Crystals that contain silver: shear modulus, Poisson's ratio and volume per atom

Listed: shear modulus, Poisson's ratio and volume per atom of 13 crystals that contain silver. All values were calculated with PET-OMAD-S in UPET.

| crystal | shear modulus (GPa) | Poisson's ratio | volume per atom (Å³) |
|---|---|---|---|
| Cu2AgPd (P4/mmm) | 48.6 | 0.353 | 13.48 |
| Sc3AgIr2 (P-3m1) | 45.4 | 0.351 | 17.02 |
| Nb3Ag (P2/m) | 42.1 | 0.371 | 17.30 |
| AlAg3 (Cu3Au type) | 28.8 | 0.376 | 16.21 |
| MgAg (R-3m) | 23.2 | 0.335 | 18.11 |
| Ag3Bi (Cu3Au type) | 23.1 | 0.371 | 19.60 |
| CuAg3Ge2S6 (P1) | 17.0 | 0.379 | 20.58 |
| AgInTe2 (I-42d) | 16.1 | 0.323 | 33.16 |
| Y3In2Ag (P-3m1) | 13.6 | 0.396 | 24.79 |
| NaAgCl2 (P-3m1) | 11.9 | 0.347 | 21.07 |
| NbAg3Se4 (Imm2) | 8.8 | 0.313 | 25.61 |
| Ag5IBrCl3 (Imm2) | 8.8 | 0.417 | 22.10 |
| Ag2Te (Cmce) | 8.3 | 0.437 | 22.84 |

The volume per atom and the shear modulus tend to move in opposite directions. AgInTe2 and Ag5IBrCl3 run against this. AgInTe2 has the larger volume per atom (33.16 Å³ against 22.10 Å³), but its shear modulus, 16.1 GPa, is higher than the 8.8 GPa of Ag5IBrCl3.